**Exercise: volume per atom, maximum zone-centre phonon frequency without LO shift and minimum optical phonon frequency of crystals of three elements**

Below are 13 crystals of three elements. Their volume per atom, maximum zone-centre phonon frequency without LO shift and minimum optical phonon frequency were computed at the SevenNet-l3i5 level with SevenNet. One column is not a calculated result. The mean atomic mass follows from the formula of each crystal.

```
crystal	mean atomic mass (u)	volume per atom (Å³)	max. phonon at Γ, no LO shift (cm⁻¹)	min. optical phonon at Γ (cm⁻¹)
AlRu2W (Heusler)	103.2	14.54	238	114
ZrHf3O8 (P1)	62.9	11.83	733	107
TaPd3Rh5 (Imm2)	112.8	15.05	190	90
CrAgO2 (R-3m)	48.0	12.65	571	88
InW6Sn (Pm-3)	167.1	17.04	220	87
Ru2BSb (P2_1)	83.7	15.31	557	76
Si2Ge3Sn (Imm2)	65.5	24.01	343	74
CoPdGe (P-62m)	79.3	13.76	266	70
InAgS2 (I-42d)	71.7	25.29	295	39
MnCoIr (Imma)	102.0	13.75	423	-83
Ta3SbSe10 (Pmm2)	103.9	31.41	259	-137
ScTaO4 (P-4m2)	48.3	10.77	672	-148
NbP2O6 (Pbca)	27.9	13.57	991	-248
```

The volume per atom ranges from 10.77 Å³ for ScTaO4 to 31.41 Å³ for Ta3SbSe10. So Ta3SbSe10 has the largest value, and ScTaO4 has the smallest. The volume per atom and the maximum zone-centre phonon frequency without LO shift are roughly opposed here. A larger volume per atom generally comes with a lower maximum zone-centre phonon frequency without LO shift. An exception to the trend: Si2Ge3Sn has a larger volume per atom than AlRu2W (24.01 Å³ against 14.54 Å³), but a higher maximum zone-centre phonon frequency without LO shift (343 cm⁻¹ against 238 cm⁻¹). Of the crystals in the table, 4 contain oxygen. Their average volume per atom is 12.21 Å³. For the remaining crystals the average is 18.91 Å³.

Look at the signs of the phonon frequencies in the table. A negative value marks an imaginary frequency. Such a frequency tells us that this form of the structure is not stable.